### Table of mean nearest-neighbour distance, density and minimum direct gap for crystals that contain hafnium

Calculations with PBEsol in VASP 6.6.1 gave the mean nearest-neighbour distance, density and minimum direct gap shown below for 17 crystals that contain hafnium. The column for mean atomic mass follows directly from each formula and involves no calculation of the crystal.

```
crystal     structure  mean nearest-neighbour distance (Å)  mean atomic mass (u)  density (g/cm³)  minimum direct gap (eV)
Zr2HfSiO8         I-4                               1.8816                  43.1            6.781                      4.2
NaLaHf2O6        Imm2                               2.1232                  61.5            7.830                      4.2
Sr2HfSnO6        I4/m                               2.1643                  56.8            7.072                      4.2
HfZnO3            R3c                               2.0031                  58.4            8.492                      3.5
HfSi2SnO8         I-4                               1.7370                  40.1            6.871                      3.0
NaHf2BiO6        P4mm                               2.1002                  68.5            8.246                      2.8
HfTi2GeO8          P2                               1.9205                  39.6            5.575                      2.8
Hf3SiO8          C2/m                               1.9096                  57.6            8.606                      2.7
BaSrHfSnO6     P4/nmm                               2.2205                  61.8            7.376                      2.5
ZrHf2SnO8        C2/m                               2.1686                  57.9            8.952                      2.5
MgHfN2           R-3m                               2.2079                  57.7            8.677                      2.3
HfSnO4         Pmn2_1                               2.0688                  60.2            8.137                      2.3
HfTi2Pb3O9       Pmm2                               2.0261                  69.3            8.799                      2.2
ZrHfSi2O8        Pmmm                               1.8935                  37.8            6.014                      1.9
HfSi2GeO8       I-4m2                               1.6991                  36.3            5.963                      1.6
Zr2HfGeO8        Pmm2                               2.0084                  46.8            7.197                      1.1
HfPt2SnS8        C2/m                               2.4170                  78.7            6.206                      0.8
```

- Most crystals with a higher mean atomic mass also show a larger mean nearest-neighbour distance.
- Compare HfTi2Pb3O9 and MgHfN2. The mean atomic mass is 69.3 u for HfTi2Pb3O9 and 57.7 u for MgHfN2, and the mean nearest-neighbour distance is 2.0261 Å for HfTi2Pb3O9 and 2.2079 Å for MgHfN2. The crystal with the higher mean atomic mass thus has the smaller mean nearest-neighbour distance, against the tendency.
- The comparison of HfZnO3 with Sr2HfSnO6 gives another exception. The values of mean atomic mass are 58.4 u for HfZnO3 and 56.8 u for Sr2HfSnO6, and those of mean nearest-neighbour distance are 2.0031 Å and 2.1643 Å. The mean atomic mass of HfZnO3 is thus higher, while its mean nearest-neighbour distance is smaller.